## Films with (0001) faces that contain lithium: calculated work function, mean nearest-neighbour distance and density of states near the Fermi level

The table below lists the work function, mean nearest-neighbour distance and density of states near the Fermi level of 6 films with (0001) faces that contain lithium, which I calculated with PBE in CP2K.

| crystal | crystal structure | film | work function (eV) | mean nearest-neighbour distance (Å) | DOS within 0.2 eV of the Fermi level (states/eV per atom) |
|---|---|---|---|---|---|
| LiAu(0001) | – | 10 Å, Au at the surface | 4.594 | 2.6226 | 0.3 |
| LiAg2(0001) | P-3m1 | 6.8 Å | 4.193 | 2.7339 | 0.3 |
| LiAg(0001) | – | 10 Å, Ag at the surface | 3.998 | 2.7254 | 0.4 |
| LiSc(0001) | – | 10 Å, Sc at the surface | 3.848 | 3.0527 | 1.4 |
| Li(0001) | – | 10 Å, Li at the surface | 3.550 | 3.0022 | 0.5 |
| Li5Sn2(0001) | R-3m | 6.6 Å | 2.820 | 2.7497 | 0.4 |

The smallest mean nearest-neighbour distance belonged to LiAu(0001) (2.6226 Å) and the largest mean nearest-neighbour distance to LiSc(0001) (3.0527 Å). There was a general tendency for a larger mean nearest-neighbour distance to go with a higher density of states near the Fermi level. One exception was LiAg2(0001): its mean nearest-neighbour distance was larger than that of LiAg(0001) (2.7339 Å against 2.7254 Å), yet its density of states near the Fermi level was lower (0.3 states/eV per atom against 0.4 states/eV per atom).